## Calculated mean nearest-neighbour distance and density of crystals of space group P3m1

For 10 crystals of space group P3m1, the mean nearest-neighbour distance and density were calculated with PBEsol, using VASP. The results are given in the following table. The column for the mean atomic mass was determined by the formula of each compound, not by the calculations.

\begin{tabular}{lrrr}
\hline
crystal & mean atomic mass (u) & mean nearest-neighbour distance (Å) & density (g/cm³) \\
\hline
Cu3Au3Sn5Sb & 125 & 2.6633 & 10.11 \\
Zr4Hf2CO5 & 68 & 2.2464 & 9.55 \\
InBiTe & 150 & 3.0708 & 8.13 \\
LuCuSbI & 122 & 2.6255 & 7.10 \\
ZnPb3Se2S2 & 114 & 2.6399 & 6.20 \\
AlGa2In3Sb6 & 103 & 2.7134 & 5.42 \\
AlGa2In3As6 & 80 & 2.5140 & 5.22 \\
BaZrS3 & 65 & 2.6585 & 4.36 \\
Si8Ge3Sn & 47 & 2.3900 & 3.59 \\
Na3LiS4 & 26 & 2.4812 & 2.08 \\
\hline
\end{tabular}

Among these crystals, Na3LiS4 had the lowest density (2.08 g/cm³) and Cu3Au3Sn5Sb the highest (10.11 g/cm³). A tendency was apparent for the mean atomic mass to be higher in crystals whose density was higher.

An exception to this tendency was Zr4Hf2CO5: its density was higher than that of ZnPb3Se2S2 (9.55 g/cm³ against 6.20 g/cm³), yet its mean atomic mass was lower (68 u against 114 u). Although its atoms were heavier, ZnPb3Se2S2 was the less dense of the two because they took up more room, with a volume per atom of 30.442 Å³ against 11.791 Å³ for Zr4Hf2CO5. For the rest of the table the mean density was 7.02 g/cm³, whereas for the 3 crystals that contain sulfur it was 4.21 g/cm³.